### Crystals that contain cobalt: maximum atomic orbital moment and maximum atomic spin moment

Below are the maximum atomic orbital moment and maximum atomic spin moment of 13 crystals that contain cobalt. They were calculated with PBEsol+SOC. The program was VASP. The crystal structures had been relaxed beforehand with a different method, PBEsol. Mean atomic mass comes directly from the formula. The calculations do not produce it.

| crystal | max. orbital moment of an atom (μB) | max. spin moment of an atom (μB) | mean atomic mass (u) |
|---|---|---|---|
| CoPd (R-3m) | 0.101 | 1.879 | 82.7 |
| Co2NiPt (P4/mmm) | 0.094 | 1.737 | 92.9 |
| Co3As (Pm-3n) | 0.077 | 1.356 | 62.9 |
| Co2NiRh (Pmm2) | 0.076 | 1.756 | 69.9 |
| FeCo2Pt (P4/mmm) | 0.075 | 2.706 | 92.2 |
| Co6NiPd (Pmm2) | 0.074 | 1.675 | 64.8 |
| Fe2CoPt (I4/mmm) | 0.068 | 2.605 | 91.4 |
| FeCo (CsCl type) | 0.066 | 2.714 | 57.4 |
| Mn2CdCo (F-43m) | 0.063 | 3.252 | 70.3 |
| FeCoPtMo (P4/nmm) | 0.056 | 2.610 | 101.5 |
| MnCo2Pb (Heusler) | 0.043 | 3.226 | 95.0 |
| CoW (R-3m) | 0.037 | 0.470 | 121.4 |
| Al7Co3Ni2Pt2 (P2/m) | 0.022 | 0.534 | 62.4 |

Among these crystals, the maximum atomic orbital moment is largest for CoPd (0.101 μB). It is smallest for Al7Co3Ni2Pt2 (0.022 μB). The mean atomic mass does not follow the maximum atomic orbital moment in any clear way here. FeCo2Pt has a maximum atomic orbital moment of 0.075 μB, close to the 0.074 μB of Co6NiPd. Its mean atomic mass of 92.2 u is clearly apart from the 64.8 u of Co6NiPd.